The following table summarises the mean nearest-neighbour distance and minimum direct gap of 7 crystals that contain mercury, each calculated with rVV10 as implemented in the unnamed plane-wave code.

```
crystal           mean nearest-neighbour distance (Å)  minimum direct gap (eV)
HgH6C2 (P2_1/c)                                 1.213                      4.0
HgH4C3Br2N (P-1)                                1.541                      2.3
HgH4C3NF2 (P-1)                                 1.439                      2.2
Hg2TeO3 (Pma2)                                  2.030                      2.2
HgGe2Br6 (P-3m1)                                2.869                      1.7
HgO (Pnma)                                      2.077                      1.4
HgPbS2 (P3m1)                                   2.665                      0.7
```

Among the crystals in the table, HgGe2Br6 has the largest mean nearest-neighbour distance (2.869 Å) and HgH6C2 has the smallest mean nearest-neighbour distance (1.213 Å). In most cases, a larger minimum direct gap goes together with a smaller mean nearest-neighbour distance. A comparison of HgH4C3Br2N with HgH4C3NF2 runs against this tendency: HgH4C3Br2N has a larger minimum direct gap (2.3 eV against 2.2 eV), and yet its mean nearest-neighbour distance, 1.541 Å, is larger than the 1.439 Å of HgH4C3NF2.